# The effective hole mass, birefringence, elastic constant C13 and bulk modulus of crystals that contain zirconium, as calculated

The table below gives the effective hole mass, birefringence, elastic constant C13 and bulk modulus of 8 crystals that contain zirconium, as calculated with PBEsol in VASP 6.6.1.

| crystal | structure | hole mass (mₑ) | birefringence, extraordinary less ordinary index | C13 (GPa) | bulk modulus (GPa) |
|---|---|---|---|---|---|
| Zr2HfPb3O9 | P3m1 | 0.85 | -0.0523 | 86.33 | 135.51 |
| Sr2ZrHfO6 | P4/m | 1.22 | 0.0182 | 97.65 | 160.16 |
| Ba3ZrTi2O9 | P-3m1 | 1.13 | -0.0041 | 98.44 | 172.21 |
| Sr3ZrTi2O9 | P-3m1 | 1.16 | -0.0038 | 112.61 | 175.37 |
| ZrTiPb2O6 | P4/mmm | 0.43 | -0.0041 | 105.96 | 178.92 |
| ZrO2 | rutile | 1.93 | 0.1396 | 150.00 | 210.63 |
| Zr2SiGeO8 | I-4m2 | 2.72 | 0.0780 | 145.64 | 212.32 |
| ZrHfO4 | R-3m | 0.70 | 0.0021 | 216.20 | 263.22 |

The highest elastic constant C13 in the table is found for ZrHfO4 (216.20 GPa), and the lowest for Zr2HfPb3O9 (86.33 GPa). Where the bulk modulus is higher, the elastic constant C13 is mostly higher too. Against this tendency, ZrTiPb2O6 has a higher bulk modulus than Sr3ZrTi2O9 (178.92 GPa against 175.37 GPa) and still a lower elastic constant C13 (105.96 GPa against 112.61 GPa).

Calculations of this kind do not show whether all of these crystals can be made, and some of them exist only on paper.